Results for crystals with the cubic Laves structure, lattice parameter a, density of states near the Fermi level and density

The table lists the lattice parameter a, density of states near the Fermi level and density of 6 crystals with the cubic Laves structure. All values were calculated with r2SCAN+rVV10 in the unnamed plane-wave code.

```
crystal  a (Å)  DOS within 0.2 eV of the Fermi level (states/eV per atom)  density (g/cm³)
NbCo2    6.657                                                       1.46            9.493
ThNi2    7.244                                                       0.98           12.213
ThFe2    7.437                                                       1.13           11.101
ThRu2    7.607                                                       1.17           13.104
ThIr2    7.648                                                       0.90           18.308
ThPt2    7.769                                                       0.76           17.627
```

At the top of the range in density of states near the Fermi level stands NbCo2, with 1.46 states/eV per atom. At the bottom stands ThPt2, with 0.76 states/eV per atom. A tendency is seen between density of states near the Fermi level and lattice parameter a. Where the density of states near the Fermi level is higher, the lattice parameter a is mostly smaller. One exception is ThRu2 compared with ThNi2: ThRu2 has the higher density of states near the Fermi level of the two (1.17 states/eV per atom against 0.98 states/eV per atom), yet its lattice parameter a is larger (7.607 Å against 7.244 Å).